### Computed volume per atom, Grüneisen parameter and linear thermal expansion coefficient at 300 K of crystals that contain titanium

Here 11 crystals that contain titanium appear with their volume per atom, Grüneisen parameter and linear thermal expansion coefficient at 300 K, each computed with PET-OMAD-S using UPET.

\begin{tabular}{lrrr}
\hline
crystal & volume per atom (Å³) & Grüneisen parameter at 300 K & linear thermal expansion at 300 K (×10⁻⁶/K) \\
\hline
Ti4BeRu3 (Im-3m) & 13.85 & 1.725 & 8.5 \\
Ba2TiSnO6 (Fm-3m) & 13.29 & 1.776 & 9.7 \\
TiSi3C4 (P3m1) & 10.99 & 0.598 & 2.3 \\
TiPtGe (half-Heusler) & 17.27 & 1.566 & 7.4 \\
TiPtSn (half-Heusler) & 19.41 & 1.648 & 7.7 \\
Ti2NbCN2 (I4mm) & 9.95 & 1.575 & 6.0 \\
TiN (zinc blende) & 11.77 & 0.641 & 2.7 \\
HfTi3Ni4Sn4 (P-43m) & 17.26 & 1.594 & 9.2 \\
TiSiSe (P4/nmm) & 15.72 & 1.487 & 10.2 \\
TiTaAl6 (Cmmm) & 15.58 & 1.711 & 11.9 \\
TiGaN2 (P4/mmm) & 9.46 & 2.468 & 10.6 \\
\hline
\end{tabular}

In most pairs of crystals, the one with the larger Grüneisen parameter also has the larger linear thermal expansion coefficient at 300 K. Compare TiPtSn with TiSiSe: TiPtSn has the larger Grüneisen parameter (1.648 versus 1.487) but the smaller linear thermal expansion coefficient at 300 K (7.7 ×10⁻⁶/K versus 10.2 ×10⁻⁶/K). The Grüneisen parameter peaks at 2.468 for TiGaN2 and bottoms out at 0.598 for TiSi3C4.